For 11 crystals that contain platinum, the transverse speed of sound and longitudinal speed of sound were calculated with EAM using LAMMPS. The results are given below. The column of mean atomic mass follows from composition alone.

```
crystal         structure  transverse speed of sound (km/s)  longitudinal speed of sound (km/s)  mean atomic mass (u)
ZrAu7Pt              Imm2                             1.075                               3.162                   185
Fe2CoNi2Pt3          Pmmm                             1.764                               4.146                   109
Fe2CoNi2Pt3          Cmmm                             1.828                               4.202                   109
AlPt4                I4/m                             1.847                               4.327                   161
FeCoNiPt           P4/mmm                             1.956                               4.345                    92
FeNiPdPt             P2/m                             1.991                               4.446                   104
CoPt               P4/nmm                             2.013                               4.331                   127
Fe3Co3Ni3PdPt2         Pm                             2.040                               4.497                    85
Co4NiPt2             C2/m                             2.050                               4.452                    98
TiCu4Pt             F-43m                             2.484                               4.858                    83
AlPtMo6             P-4m2                             3.184                               6.017                   100
```

At 3.184 km/s, the transverse speed of sound of AlPtMo6 is the highest in the set. That of ZrAu7Pt, 1.075 km/s, is the lowest. The longitudinal speed of sound is mostly higher where the transverse speed of sound is higher, though not in every case. CoPt and FeCoNiPt run against this tendency: CoPt has the higher transverse speed of sound (2.013 km/s against 1.956 km/s), yet its longitudinal speed of sound is lower (4.331 km/s against 4.345 km/s).